## Calculated distance to the site's neighbours and change in volume per atom for point defects in crystals that contain titanium

For this part of the report we calculated the distance to the site's neighbours and change in volume per atom of 9 point defects in crystals that contain titanium using HSE12s in the unnamed plane-wave code, and the results are collected in the table.

| crystal | crystal structure | defect | mean distance to neighbours (Å) | change in volume (%) |
|---|---|---|---|---|
| Ti2InN | P6_3/mmc | Ga-doped, cell of 32 atoms | 2.968 | -1.2 |
| TiIr3 | Cu3Au type | Hf-doped, cell of 32 atoms | 2.752 | 1.0 |
| LaTiO3 | Pnma | 8.33% F | 2.176 | 2.2 |
| Ti3Au | Pm-3n | 25% Ni | 2.777 | -2.3 |
| Ti2GaC | P6_3/mmc | Sn-doped, cell of 32 atoms | 2.965 | 0.9 |
| Ti2Pd | I4/mmm | Zr-doped, cell of 27 atoms | 2.982 | 1.5 |
| Ti4O5 | I4/m | 6.25% Cd | 2.200 | 2.9 |
| Ti4AlRu5 | P4/mmm | 12.5% Hf | 2.847 | 1.9 |
| Ba3TiTa2O9 | P-3m1 | N-doped, cell of 45 atoms | 1.969 | 0.1 |

Comparing the change in volume per atom with the distance to the site's neighbours does not show a clear pattern for these crystals.